Band gaps of crystals of space group I-4 that contain tellurium

Below are band gaps of 6 crystals of space group I-4 that contain tellurium, calculated with LDA using GPAW. The structures were relaxed with r2SCAN beforehand. The mean atomic mass column is taken from the formula, not calculated.

<table>
<tr><th>crystal</th><th>band gap (eV)</th><th>mean atomic mass (u)</th></tr>
<tr><td>In2HgTe4</td><td>0.4</td><td>134.4</td></tr>
<tr><td>In2CdTe4</td><td>0.7</td><td>121.8</td></tr>
<tr><td>AlGaCdTe4</td><td>1.4</td><td>102.8</td></tr>
<tr><td>AlInCdTe4</td><td>1.2</td><td>109.2</td></tr>
<tr><td>In2CuAgTe4</td><td>0.0</td><td>113.9</td></tr>
<tr><td>AlTlCdTe4</td><td>0.5</td><td>122.0</td></tr>
</table>

The band gap ranges from 0.0 eV for In2CuAgTe4 to 1.4 eV for AlGaCdTe4. A higher mean atomic mass usually goes with a smaller band gap. AlTlCdTe4 breaks the pattern relative to In2CuAgTe4, with a higher mean atomic mass (122.0 u vs 113.9 u) but a larger band gap (0.5 eV vs 0.0 eV). The band gap averages 1.0 eV over the 3 crystals that contain aluminium and 0.4 eV over the rest.